### Results for films that contain platinum: ionisation energy, electron affinity and minimum direct gap

The ionisation energy, electron affinity and minimum direct gap reported here for 12 films that contain platinum are calculated values. They were obtained with GPAW, using HSE06@PBE. The geometries were not relaxed in these calculations but had been optimized earlier with PBE.

| crystal | crystal structure | film | ionisation energy (eV) | electron affinity (eV) | minimum direct gap (eV) |
|---|---|---|---|---|---|
| PtSiS(001) | P2_13 | 11.7 Å | 6.0 | 4.9 | 1.27 |
| PtSnSe4(110) | Imma | 10.9 Å | 6.0 | 5.1 | 0.94 |
| Pd3Pt3Se2S4(100) | – | 9 Å, Se at the surface | 6.0 | 5.2 | 0.97 |
| PdPtS2(100) | – | 9 Å, S at the surface | 6.2 | 5.2 | 1.14 |
| Cs2PtI2Br4(110) | – | 8 Å, I at the surface | 6.4 | 4.6 | 1.88 |
| Cs2PtBr4F2(110) | – | 8 Å, F at the surface | 6.8 | 3.9 | 2.93 |
| K2PtBr6(111) | Fm-3m | 6.1 Å | 7.1 | 4.5 | 2.66 |
| Cs2PtBr6(110) | – | 8 Å, Br at the surface | 7.2 | 4.5 | 2.75 |
| Cs2PtBr4Cl2(110) | – | 8 Å, Cl at the surface | 7.3 | 4.4 | 2.86 |
| K2PtF6(10-10) | P-3m1 | 10.2 Å | 7.4 | 2.8 | 4.68 |
| CsRbPtCl6(110) | F-43m | 3.7 Å | 7.8 | 4.0 | 3.72 |
| K2PtCl6(111) | Fm-3m | 5.8 Å | 7.9 | 4.3 | 3.55 |

Where the ionisation energy is higher, the minimum direct gap is mostly larger too. An exception to this trend is Cs2PtBr6(110): its ionisation energy is higher than that of Cs2PtBr4F2(110) (7.2 eV vs 6.8 eV), yet its minimum direct gap is smaller (2.75 eV vs 2.93 eV). A further exception is found for K2PtCl6(111) and K2PtF6(10-10): K2PtCl6(111) has the higher ionisation energy of the two (7.9 eV against 7.4 eV), yet its minimum direct gap (3.55 eV) is smaller than that of K2PtF6(10-10) (4.68 eV). Averaged over the 3 crystals that contain chlorine, the ionisation energy is 7.7 eV. For the other crystals, the average is 6.6 eV.